**Calculated minimum direct gap and mean nearest-neighbour distance of crystals of three elements**

Below are calculated minimum direct gap and mean nearest-neighbour distance for 15 crystals of three elements. The method throughout is SCAN, and the code is VASP 6.6.1.

```
crystal            minimum direct gap (eV)  mean nearest-neighbour distance (Å)
Pb4Se3S (Pmmm)                         0.5                               3.0301
MgCd2Te3 (P3m1)                        1.4                               2.8089
ZnPbTe2 (P-4m2)                        1.4                               2.7830
Ge2TeSe (R3m)                          0.6                               2.7532
MgZnTe2 (P3m1)                         1.7                               2.6775
K3SbS4 (I-43m)                         2.6                               2.6590
NbGaFe2 (Heusler)                      0.6                               2.5442
K2MgO2 (Immm)                          1.5                               2.2621
HfSO (P2_13)                           4.0                               2.2198
Mg3ZnO4 (Pm-3m)                        4.3                               2.1043
B5SbAs4 (R3m)                          1.9                               2.0776
LuScO3 (R-3c)                          3.5                               2.0191
InAlN2 (P-4m2)                         1.5                               1.9720
TiSiO4 (F-43m)                         4.8                               1.6459
AlHO2 (Pmn2_1)                         7.0                               1.3538
```

- The mean nearest-neighbour distance and the minimum direct gap mostly move in opposite directions here, with a few crystals out of step.
- An exception to watch for is HfSO. Its mean nearest-neighbour distance of 2.2198 Å is above the 1.9720 Å of InAlN2, and still its minimum direct gap (4.0 eV) is larger than that of InAlN2 (1.5 eV).
- For the 6 entries that contain oxygen, the mean minimum direct gap comes to 4.2 eV. For all other entries it is 1.4 eV.